In the following table I have gathered the volume per atom and formation energy of 9 crystals that contain aluminium, which were obtained from HSE06 calculations carried out in the unnamed code.

\begin{tabular}{lrrr}
\hline
crystal & structure & volume per atom (Å³) & formation energy (eV/atom) \\
\hline
LaAlGe & P-6m2 & 23.43 & -0.819 \\
AlAuS2 & P3m1 & 18.14 & -0.662 \\
AlGaCu2Se2O2 & C2 & 16.94 & -1.084 \\
Al5Pt & I4/mcm & 16.81 & -0.521 \\
Ta6AlNi & Pm-3 & 16.80 & -0.065 \\
Al10WMo & P321 & 15.16 & -0.230 \\
Al5Mo & P6\_322 & 15.15 & -0.275 \\
Al4RuOs & Pmc2\_1 & 13.81 & -0.659 \\
AlN & P4\_2/mnm & 10.80 & -1.476 \\
\hline
\end{tabular}

Knowing the volume per atom of a crystal in this table does not give a clear indication of its formation energy. At 23.43 Å³, the volume per atom of LaAlGe is the largest in the table, whereas AlN has the smallest volume per atom, with 10.80 Å³.